### Crystals of four elements: estimated Vickers hardness, volume per atom and density

For 17 crystals of four elements, the estimated Vickers hardness, volume per atom and density were calculated with PET-OMat-S in UPET. The results are listed in the table below. The mean atomic mass follows from the formula of each crystal and therefore does not depend on the calculations.

| crystal | structure | mean atomic mass (u) | estimated Vickers hardness (GPa) | volume per atom (Å³) | density (g/cm³) |
|---|---|---|---|---|---|
| Si5GeSnC5 | P3 | 33 | 19.47 | 12.8 | 4.227 |
| B5SbAs3P | R3m | 43 | 16.57 | 14.4 | 4.976 |
| B4SbAs2P | P-42m | 43 | 16.32 | 14.4 | 4.973 |
| AlGa2PN2 | P3m1 | 38 | 10.08 | 14.3 | 4.360 |
| Al5InAs4P2 | Pmm2 | 51 | 5.88 | 23.5 | 3.602 |
| AlGa2In3P6 | P31m | 58 | 5.67 | 23.6 | 4.086 |
| AlGa3SbAs3 | R3m | 73 | 5.43 | 25.3 | 4.782 |
| Al2Ga2SbAs3 | R3m | 67 | 5.30 | 25.2 | 4.441 |
| Ga4In2As3P3 | P3m1 | 69 | 5.11 | 24.2 | 4.730 |
| AlGaSbAs | Cm | 73 | 4.85 | 26.7 | 4.553 |
| Ga6Sb3As2P | P31m | 80 | 4.65 | 26.4 | 5.058 |
| GaIn3SbAs3 | R3m | 95 | 3.91 | 29.7 | 5.309 |
| In2BSb2As | I-4m2 | 93 | 3.71 | 27.6 | 5.605 |
| In4SbAs2P | Cm | 95 | 3.52 | 30.5 | 5.189 |
| Ga3In4Sb6As | R3m | 105 | 3.24 | 32.7 | 5.339 |
| AlGaIn3Sb5 | R3m | 105 | 2.93 | 33.9 | 5.136 |
| GaIn7Sb7As | R3m | 113 | 2.58 | 34.9 | 5.356 |

The estimated Vickers hardness ranges from 2.58 GPa for GaIn7Sb7As to 19.47 GPa for Si5GeSnC5. With some exceptions, the crystals with larger volumes per atom are those with lower estimated Vickers hardnesses.

Compare AlGa3SbAs3 (volume per atom 25.3 Å³, estimated Vickers hardness 5.43 GPa) with Ga4In2As3P3 (volume per atom 24.2 Å³, estimated Vickers hardness 5.11 GPa). The volume per atom is larger for AlGa3SbAs3, but the estimated Vickers hardness is higher, contrary to the tendency. Among the 3 crystals that contain boron, the estimated Vickers hardness averages 12.20 GPa, and among the others it averages 5.90 GPa.